Here you will find 8 single layers that contain tellurium, each with its electron affinity, mean nearest-neighbour distance and ionisation energy as calculated in Quantum ESPRESSO at the rev-vdW-DF2 level.

| crystal | electron affinity (eV) | mean nearest-neighbour distance (Å) | ionisation energy (eV) |
|---|---|---|---|
| GeBiSbTe4 | 4.32 | 3.0154 | 5.210 |
| WMoTe4 | 3.89 | 2.7373 | 4.968 |
| SnSb2Te4 | 4.43 | 3.0727 | 5.064 |
| MoTe2 | 3.93 | 2.7275 | 5.055 |
| SnBiSbTe4 | 4.47 | 3.0905 | 5.176 |
| GaTe | 4.11 | 2.5657 | 5.522 |
| BiSbTe3 | 4.50 | 3.0706 | 5.296 |
| Pb2TeSe | 3.71 | 2.9536 | 4.594 |

Of all the crystals listed, BiSbTe3 comes out with the largest electron affinity (4.50 eV), while Pb2TeSe has the smallest (3.71 eV). The mean nearest-neighbour distance mostly rises along with the electron affinity. GaTe does not fit this tendency. Its electron affinity is larger than that of Pb2TeSe (4.11 eV against 3.71 eV), yet its mean nearest-neighbour distance is smaller (2.5657 Å against 2.9536 Å). Averaged over the 4 crystals that contain antimony, the electron affinity is 4.43 eV. For the rest it is 3.91 eV.